Using Elk 10.4.9 with PBE, we obtained the densities of states near the Fermi level of 6 crystals that contain silver, listed below. All structures had been relaxed with PBEsol before these calculations. We list the mean atomic mass for reference. It follows from the formula.

```
crystal       structure  mean atomic mass (u)  DOS within 0.2 eV of the Fermi level (states/eV per atom)
AgRu             P4/mmm                 104.5                                                       1.35
Zn4AgPd3           R-3m                  86.1                                                       0.37
Al3Ag        Cu3Au type                  47.2                                                       0.34
AgAuSn2            Pmma                 135.6                                                       0.34
LiCdAg2         Heusler                  83.8                                                       0.29
Cu2Ag3AuSn2        Amm2                 110.6                                                       0.27
```

At the two ends of the density of states near the Fermi level range sit AgRu, with 1.35 states/eV per atom, and Cu2Ag3AuSn2, with 0.27 states/eV per atom. Across these crystals, the mean atomic mass gives little guide to the density of states near the Fermi level.